Calculated mean nearest-neighbour distance, band gap and density for crystals that contain oxygen

PBEsol calculations in VASP supplied the mean nearest-neighbour distance, band gap and density of the 11 crystals that contain oxygen in the following table.

```
crystal             mean nearest-neighbour distance (Å)  band gap (eV)  density (g/cm³)
VRuBi2O6 (P4/mmm)                                 2.081           0.00            9.384
LuYO3 (C2/m)                                      2.220           4.11            8.020
HfNbSn2O6 (P4/mmm)                                2.183           0.00            7.501
PdO (zinc blende)                                 2.075           0.00            7.388
Sr2HfFeO6 (Fm-3m)                                 2.065           0.00            7.046
Sr3ZrHf2O9 (Cmmm)                                 2.214           3.52            6.825
MgGa2O4 (R3m)                                     1.936           2.51            5.232
NaZr2InO6 (P4/mmm)                                2.188           0.00            5.108
CaTiO3 (R3c)                                      1.970           2.77            4.017
SrCrO4 (I4_1/amd)                                 1.794           2.38            3.685
Si3SnO8 (C2)                                      1.651           3.52            2.929
```

On the whole, the density is higher where the mean nearest-neighbour distance is larger. A departure from this is found for Sr3ZrHf2O9 and VRuBi2O6. Although the mean nearest-neighbour distance of Sr3ZrHf2O9 is larger (2.214 Å versus 2.081 Å), its density is lower (6.825 g/cm³ versus 9.384 g/cm³). VRuBi2O6 shows the highest density in the table (9.384 g/cm³), Si3SnO8 the lowest (2.929 g/cm³).